# Data brief: band gap and effective hole mass of crystals that contain aluminium

Below are band gap and effective hole mass of 11 crystals that contain aluminium. None of the values is measured. They were computed in VASP 6.6.1 with LAK. The geometries are r2SCAN-relaxed. Mean atomic mass comes from the chemical formula, not from the calculations.

\begin{tabular}{lrrr}
\hline
crystal & mean atomic mass (u) & band gap (eV) & hole mass (mₑ) \\
\hline
LaYAl2O6 (R3) & 37.78 & 4.761 & 1.986 \\
ScAlO3 (Cm) & 23.99 & 3.739 & 1.702 \\
LuYAl2O6 (P2\_1/c) & 41.38 & 3.727 & 1.286 \\
ZrAl2O5 (Cmcm) & 28.15 & 5.406 & 1.194 \\
Sc3Al2InN6 (P1) & 32.31 & 2.079 & 0.648 \\
Y3AlInN5 (Imm2) & 47.86 & 1.577 & 0.552 \\
Al7GaP8 (Pm) & 31.65 & 2.470 & 0.464 \\
Al8As5P3 (P2) & 42.71 & 2.131 & 0.331 \\
Al3InSb2P2 (R3m) & 62.65 & 1.173 & 0.266 \\
AlGa2Sb2As (Imm2) & 80.81 & 0.840 & 0.138 \\
AlGa4Sb5 (R3m) & 91.47 & 0.747 & 0.100 \\
\hline
\end{tabular}

At the top of the effective hole mass range is LaYAl2O6, with 1.986 mₑ. At the bottom is AlGa4Sb5, with 0.100 mₑ. The effective hole mass and the band gap tend to rise together. Crystals with a larger effective hole mass mostly have a larger band gap. Compare ScAlO3 with ZrAl2O5. The effective hole mass of ScAlO3 is larger, at 1.702 mₑ against 1.194 mₑ. The band gap of ScAlO3 is smaller, at 3.739 eV against 5.406 eV. This breaks the trend.

The results do not establish that every crystal can be made. Some exist only on paper.